Collected below are the lattice parameter c, formation energy and density of states near the Fermi level of 7 crystals of space group I4/m that contain tellurium, obtained from PBEsol calculations carried out with SIESTA 5.4.2.

| crystal | c (Å) | formation energy (eV/atom) | DOS within 0.2 eV of the Fermi level (states/eV per atom) |
|---|---|---|---|
| Au4TeSe5 | 5.601 | 0.09 | 0.420 |
| Ag4TeSe5 | 5.591 | −0.05 | 0.501 |
| Cu4TeSe5 | 5.414 | 0.04 | 0.519 |
| Zr5Te4 | 3.816 | −0.90 | 0.583 |
| Hf5Te4 | 3.741 | −0.66 | 0.514 |
| Ti5Te4 | 3.685 | −0.71 | 0.731 |
| Nb5Te4 | 3.668 | −0.36 | 0.611 |

Of the crystals listed, Au4TeSe5 has the largest lattice parameter c, at 5.601 Å, and Nb5Te4 the smallest, at 3.668 Å. Crystals with a higher density of states near the Fermi level tend to have a smaller lattice parameter c.

Counter to this trend, the density of states near the Fermi level of Cu4TeSe5 (0.519 states/eV per atom) is higher than that of Hf5Te4 (0.514 states/eV per atom), and yet the lattice parameter c of Cu4TeSe5 (5.414 Å) is larger than that of Hf5Te4 (3.741 Å). In the series Ti5Te4 3.685 Å, Zr5Te4 3.816 Å, Hf5Te4 3.741 Å, one element is replaced at each step by the next member down its group, but the lattice parameter c does not change in one direction throughout.